## Crystals of space group Pmm2 that contain arsenic: lattice thermal conductivity at 300 K, lattice parameter a and maximum zone-centre phonon frequency without LO shift

For 6 crystals of space group Pmm2 that contain arsenic, lattice thermal conductivity at 300 K, lattice parameter a and maximum zone-centre phonon frequency without LO shift were calculated with PBEsol using the unnamed plane-wave code and are tabulated below.

```
crystal      lattice thermal conductivity at 300 K (W/(m K))  a (Å)  max. phonon at Γ, no LO shift (cm⁻¹)
Ga2In2Bi3As                                             2.71   4.47                                   200
Ga2In2Sb3As                                             9.32   4.37                                   221
GaIn3As4                                               14.40   4.22                                   241
GaIn5AsP5                                              21.39   4.12                                   336
Ga2In2AsP3                                             25.71   4.02                                   347
Al3GaAsP3                                              37.95   3.90                                   453
```

The lattice parameter a ranges from 3.90 Å for Al3GaAsP3 to 4.47 Å for Ga2In2Bi3As. Sorted by maximum zone-centre phonon frequency without LO shift, the crystals stand in exactly the reverse order of that by lattice parameter a. The 3 crystals that contain phosphorus have a mean lattice parameter a of 4.01 Å, the others one of 4.35 Å.